**Sheets that contain germanium: in-plane Young's modulus and mean nearest-neighbour distance**

Each row of the table belongs to one of 11 sheets that contain germanium and shows its in-plane Young's modulus and mean nearest-neighbour distance, as UPET 0.3.1 calculates them with PET-OMat-S.

| crystal | in-plane Young's modulus (N/m) | mean nearest-neighbour distance (Å) |
|---|---|---|
| Ge3SnC4 | 128.71 | 1.8950 |
| GeSnC2 | 114.73 | 1.9180 |
| GeSn3C4 | 103.33 | 1.9669 |
| GaGeTe | 89.58 | 2.5498 |
| SiGeCS | 80.56 | 1.9733 |
| GeSb2S4 | 69.23 | 2.6614 |
| GeSn2S6 | 67.48 | 2.4796 |
| GeSb2Se4 | 54.70 | 2.7907 |
| GeSe2 | 52.89 | 2.5880 |
| GeTe | 28.41 | 2.7371 |
| GeSe | 25.22 | 2.5371 |

Of all entries, GeSb2Se4 has the largest mean nearest-neighbour distance, at 2.7907 Å, and Ge3SnC4 the smallest mean nearest-neighbour distance, at 1.8950 Å. When we move to crystals whose in-plane Young's modulus is higher, the mean nearest-neighbour distance mostly becomes smaller. Compare GeSb2S4 with GeSe: the in-plane Young's modulus is 69.23 N/m for GeSb2S4 and 25.22 N/m for GeSe, while the mean nearest-neighbour distance is 2.6614 Å and 2.5371 Å. So the crystal with the higher in-plane Young's modulus here has the larger mean nearest-neighbour distance.